**Mean nearest-neighbour distance and density of states near the Fermi level of films with (111) faces**

Using PBEsol in the unnamed plane-wave code, we computed the mean nearest-neighbour distance and density of states near the Fermi level of 12 films with (111) faces. The table summarizes what came out.

| crystal | crystal structure | film | mean nearest-neighbour distance (Å) | DOS within 0.2 eV of the Fermi level (states/eV per atom) |
|---|---|---|---|---|
| AcLaSc2(111) | – | 9 Å, Sc at the surface | 3.3779 | 2.046 |
| ThPb3(111) | – | 11 Å, Pb at the surface | 3.2768 | 0.809 |
| YSn3(111) | Cu3Au type | 8.1 Å | 3.1760 | 0.497 |
| Rb2SbCl6(111) | Fm-3m | 11.7 Å | 2.7231 | 0.375 |
| TiGa3(111) | Cu3Au type | 9.1 Å | 2.6909 | 0.372 |
| Ga3Au2Sb(111) | – | 14 Å, Sb at the surface | 2.6457 | 0.348 |
| Au2Ru3(111) | – | 11 Å, Au at the surface | 2.6317 | 0.791 |
| Ru(111) | fcc | 6.5 Å | 2.6029 | 0.952 |
| Fe6PdPt(111) | – | 8 Å, Pd at the surface | 2.5457 | 1.172 |
| Al2Au(111) | antifluorite | 3.5 Å | 2.5108 | 0.398 |
| Ni3Cu(111) | – | 8 Å, Cu at the surface | 2.4336 | 1.362 |
| Mo3Se2O4(111) | – | 8 Å, Se at the surface | 2.1899 | 0.549 |

The density of states near the Fermi level spans a range from 0.348 states/eV per atom for Ga3Au2Sb(111) up to 2.046 states/eV per atom for AcLaSc2(111). There is no clear connection here between mean nearest-neighbour distance and density of states near the Fermi level. Compare Fe6PdPt(111) (mean nearest-neighbour distance 2.5457 Å) with Al2Au(111) (mean nearest-neighbour distance 2.5108 Å). The mean nearest-neighbour distance is nearly the same, yet the density of states near the Fermi level is 1.172 states/eV per atom in one case and 0.398 states/eV per atom in the other.